The table lists the Debye temperature, minimum optical phonon frequency and bulk modulus of 11 crystals of space group Cmmm. All values were calculated with PET-MAD-S 1.6 in UPET.

```
crystal,elastic Debye temperature (K),min. optical phonon at Γ (cm⁻¹),bulk modulus (GPa)
Ta2Nb2CN3,506,79.8,285.5
Ti2NbMoN4,607,-252.0,270.9
Ta3NbC4,485,-28.5,248.0
Hf3MoN4,420,-178.8,245.0
WMo,364,128.5,217.1
TaNbMo4,370,137.6,174.2
V5Sn,417,122.9,172.0
TiAl6W,578,141.2,134.0
W2MoS9,347,-118.4,79.2
YAg2Te2F,206,-82.9,46.5
Mg6Te5Se,289,-69.1,46.2
```

Among these crystals, the bulk modulus of Ta2Nb2CN3 is highest, at 285.5 GPa. The bulk modulus of Mg6Te5Se is lowest, at 46.2 GPa. Sorting by Debye temperature roughly sorts by bulk modulus too. Crystals with a higher Debye temperature mostly have a higher bulk modulus. The trend does not hold for TiAl6W and Hf3MoN4. Debye temperature: 578 K for TiAl6W, 420 K for Hf3MoN4. Bulk modulus: 134.0 GPa for TiAl6W, 245.0 GPa for Hf3MoN4. So TiAl6W has the higher Debye temperature, but its bulk modulus is lower. The 3 crystals that contain nitrogen have a mean bulk modulus of 267.1 GPa. The others have a mean of 139.7 GPa.

Negative entries in the phonon table mark imaginary frequencies. A structure with an imaginary frequency is not stable in the form given here.